## Calculated defect formation energy and outward shift of the neighbours of arsenic vacancies

This table holds defect formation energy and outward shift of the neighbours for 13 arsenic vacancies. The calculations used PBEsol as implemented in GPAW 26.7.0.

```
crystal     crystal structure                                                                               defect  defect formation energy (eV)  mean outward shift of neighbours (Å)
Al2SbAs                 P-4m2                                                         As vacancy, cell of 31 atoms                           3.6                                -0.337
AlAs                    I-4m2                  As vacancy, −1% biaxial strain in the (001) plane, cell of 31 atoms                           2.8                                -0.318
AlGa4InAs6               P3m1                                           As vacancy (site 1 of 6), cell of 35 atoms                           3.1                                -0.293
AlGa2InAs4               P3m1                                 As vacancy (next to 3 Ga and 1 In), cell of 31 atoms                           2.6                                -0.273
BiAs                      R3m                                                         As vacancy, cell of 31 atoms                           1.2                                -0.225
Ga3InAs4                 Amm2                                 As vacancy (next to 3 Ga and 1 In), cell of 31 atoms                           2.4                                -0.203
Al2GaAs3                 P3m1                                 As vacancy (next to 1 Al and 3 Ga), cell of 23 atoms                           3.1                                -0.201
GaAlAs2                    Cm  As vacancy (site 1 of 4), −0.8% biaxial strain in the (100) plane, cell of 31 atoms                           3.1                                -0.179
Cu3AgAs4S4                 Pm                                           As vacancy (site 2 of 4), cell of 23 atoms                           1.3                                -0.113
BeSiAs2                 I-42d                                                         As vacancy, cell of 31 atoms                           3.2                                 0.020
B2AsP                   P-4m2                                                         As vacancy, cell of 31 atoms                           5.3                                 0.054
Zr2As3Se                 P4mm                                           As vacancy (5-fold site), cell of 23 atoms                           2.6                                 0.067
FeAsCl                 Pmn2_1                                                         As vacancy, cell of 23 atoms                           2.6                                 0.193
```

Knowing the outward shift of the neighbours of a crystal here does not tell much about its defect formation energy. The defect formation energy is highest for the As vacancy in B2AsP, with 5.3 eV, and lowest for the As vacancy in BiAs, with 1.2 eV.

Defect energies are for neutral defects, with atoms exchanged with the pure elements.